**Crystals of three elements: calculated minimum optical phonon frequency, formation energy, maximum zone-centre phonon frequency without LO shift and density**

For 17 crystals of three elements, the minimum optical phonon frequency, formation energy, maximum zone-centre phonon frequency without LO shift and density were calculated in UPET at the PET-OMAD-S level and are listed below.

| crystal | structure | min. optical phonon at Γ (cm⁻¹) | formation energy (eV/atom) | max. phonon at Γ, no LO shift (cm⁻¹) | density (g/cm³) |
|---|---|---|---|---|---|
| TiSi2C3 | I-4m2 | 205.4 | -0.11 | 816.28 | 3.46 |
| Nb4V2C3 | P-3m1 | 39.1 | -0.50 | 640.75 | 7.37 |
| Ta3NbC4 | I4/mmm | 75.6 | -0.68 | 628.69 | 12.95 |
| YAlRh3 | cubic perovskite | -103.2 | -0.29 | 519.28 | 7.99 |
| TiTaSi | P4/nmm | 141.3 | -0.56 | 381.01 | 8.74 |
| Ti3SiGe2 | P6_3/mmc | 75.2 | -0.49 | 377.22 | 5.25 |
| Ga2CdS4 | I-4 | 81.3 | -0.71 | 354.26 | 4.06 |
| Ga2In3P5 | I-4m2 | 53.6 | -0.26 | 348.86 | 4.57 |
| Li3MgIn4 | P-4m2 | -67.0 | -0.21 | 315.66 | 5.01 |
| ZrTiGe2 | P4/mmm | 70.7 | -0.62 | 282.52 | 6.41 |
| Y2TlP3 | P-6m2 | 55.5 | -0.80 | 275.10 | 5.79 |
| Na6SiTe | Pmmm | -58.0 | -0.17 | 244.43 | 1.64 |
| Na6GeTe | Pmmm | -56.8 | -0.24 | 243.85 | 1.88 |
| ZnAgPt2 | P4/mmm | 73.5 | -0.28 | 218.89 | 15.80 |
| GeSn2Pb5 | Pmm2 | 14.3 | 0.21 | 187.39 | 7.54 |
| Ge8Te7S | Pmmm | -117.1 | -0.10 | 171.73 | 6.28 |
| AuRhPb4 | I422 | 41.5 | -0.05 | 146.68 | 13.36 |

Of all entries, ZnAgPt2 has the highest density at 15.80 g/cm³, while Na6SiTe has the lowest at 1.64 g/cm³. No clear relation between density and minimum optical phonon frequency shows up in this table. For the 3 entries that contain tellurium, the mean density comes to 3.27 g/cm³. For the rest it is 7.74 g/cm³. In the table below, a negative phonon frequency stands for an imaginary one, and its presence indicates that the structure is unstable as given.